Computed mean nearest-neighbour distance and band gap for crystals of space group I2_12_12_1

The table lists mean nearest-neighbour distance and band gap for 8 crystals of space group I2_12_12_1. We compute all values with PBEsol in the unnamed plane-wave code.

```
crystal,mean nearest-neighbour distance (Å),band gap (eV)
Zn2HgTe3,2.6930,0.000
CdSnAsP,2.5593,0.000
Zn2CdSe3,2.5045,0.254
AlAuSeS,2.3487,0.612
CdSiAsP,2.3603,1.117
AlCuSeS,2.3025,1.295
AlAgSeS,2.3607,1.473
LaHfNO2,2.1646,2.390
```

The table shows the mean nearest-neighbour distance mostly running against the band gap: larger band gap, smaller mean nearest-neighbour distance. Compare AlAgSeS with AlAuSeS: the band gap of AlAgSeS is larger (1.473 eV against 0.612 eV), and still its mean nearest-neighbour distance is larger, at 2.3607 Å against 2.3487 Å.

The mean nearest-neighbour distance goes up and down along the group: AlCuSeS 2.3025 Å, AlAgSeS 2.3607 Å, AlAuSeS 2.3487 Å. Only one element differs between neighbours. For the mean nearest-neighbour distance, Zn2HgTe3 leads the table with 2.6930 Å, and LaHfNO2 comes last with 2.1646 Å.